For 15 crystals of the Cu3Au type we give the mean nearest-neighbour distance and bulk modulus. All values were computed with PBEsol using Quantum ESPRESSO.

| crystal | mean nearest-neighbour distance (Å) | bulk modulus (GPa) |
|---|---|---|
| PtIr3 | 2.723 | 362 |
| Pt3Ir | 2.752 | 315 |
| Pd3Ru | 2.723 | 238 |
| TaPd3 | 2.771 | 236 |
| ZnNi3 | 2.488 | 200 |
| TaCu3 | 2.656 | 184 |
| YPd3 | 2.871 | 147 |
| NbZn3 | 2.737 | 143 |
| LiAu3 | 2.816 | 131 |
| Zr3Hf | 3.148 | 100 |
| Al3In | 2.976 | 65 |
| AlPb3 | 3.388 | 48 |
| La3Pb | 3.524 | 46 |
| LaSc3 | 3.336 | 46 |
| La3Sc | 3.544 | 35 |

At 3.544 Å, the mean nearest-neighbour distance of La3Sc is the largest in the table. That of ZnNi3, 2.488 Å, is the smallest. There is a general tendency for the mean nearest-neighbour distance to decrease as the bulk modulus increases. Compare Pt3Ir with TaCu3: the bulk modulus is 315 GPa and 184 GPa respectively, so Pt3Ir has the higher bulk modulus, yet its mean nearest-neighbour distance is larger (2.752 Å against 2.656 Å).